### Values of Poisson's ratio and maximum zone-centre phonon frequency without LO shift in crystals that contain tin

Here we report calculated Poisson's ratio and maximum zone-centre phonon frequency without LO shift for 8 crystals that contain tin. All values come from MACE-MPA-0 calculations run in MACE.

| crystal | structure | Poisson's ratio | max. phonon at Γ, no LO shift (cm⁻¹) |
|---|---|---|---|
| Sn2As2O7 | P2_1/c | 0.16 | 862.41 |
| Si3Ge3Sn2 | Cm | 0.30 | 383.54 |
| Zr2AuIrSn2 | R3m | 0.31 | 178.81 |
| NiAuSnBi | P3m1 | 0.35 | 176.47 |
| GeSnC3 | R3m | 0.35 | 747.05 |
| CuPdSn2 | P3m1 | 0.37 | 197.59 |
| SnPb3O | Pm-3m | 0.38 | 85.02 |
| In2CuSn3 | P6_3/mmc | 0.38 | 137.54 |

On the whole, the maximum zone-centre phonon frequency without LO shift falls as the Poisson's ratio rises. GeSnC3 and Zr2AuIrSn2 run against this pattern. GeSnC3 has the higher Poisson's ratio (0.35 vs. 0.31), and still its maximum zone-centre phonon frequency without LO shift, 747.05 cm⁻¹, is higher than the 178.81 cm⁻¹ found for Zr2AuIrSn2.